The table lists the densities of 10 crystals of space group P6/mmm, calculated with MACE-MPA-0 in MACE. The mean atomic mass is not a calculated result but follows from the formula.

```json
[
  {"crystal": "CoPb", "mean atomic mass (u)": 133.07, "density (g/cm³)": 11.69},
  {"crystal": "HfGa2", "mean atomic mass (u)": 105.98, "density (g/cm³)": 10.28},
  {"crystal": "LaRu3B2", "mean atomic mass (u)": 77.29, "density (g/cm³)": 9.19},
  {"crystal": "InCu2", "mean atomic mass (u)": 80.64, "density (g/cm³)": 8.68},
  {"crystal": "LaNi5", "mean atomic mass (u)": 72.06, "density (g/cm³)": 8.32},
  {"crystal": "LaMn2Ni3", "mean atomic mass (u)": 70.81, "density (g/cm³)": 7.57},
  {"crystal": "GaCo", "mean atomic mass (u)": 64.33, "density (g/cm³)": 7.52},
  {"crystal": "ErSi2", "mean atomic mass (u)": 74.48, "density (g/cm³)": 6.58},
  {"crystal": "ZrP2", "mean atomic mass (u)": 51.06, "density (g/cm³)": 5.07},
  {"crystal": "CaAl9Pt2", "mean atomic mass (u)": 56.09, "density (g/cm³)": 4.95}
]
```

Of all entries, CoPb has the highest density (11.69 g/cm³) and CaAl9Pt2 the lowest (4.95 g/cm³). Crystals with a higher density mostly have a higher mean atomic mass as well. Against this tendency, LaMn2Ni3 has a higher density than ErSi2 (7.57 g/cm³ against 6.58 g/cm³) and yet a lower mean atomic mass (70.81 u against 74.48 u). With more room per atom (18.799 Å³ against 15.538 Å³), ErSi2 ends up less dense than LaMn2Ni3, even though its atoms are heavier.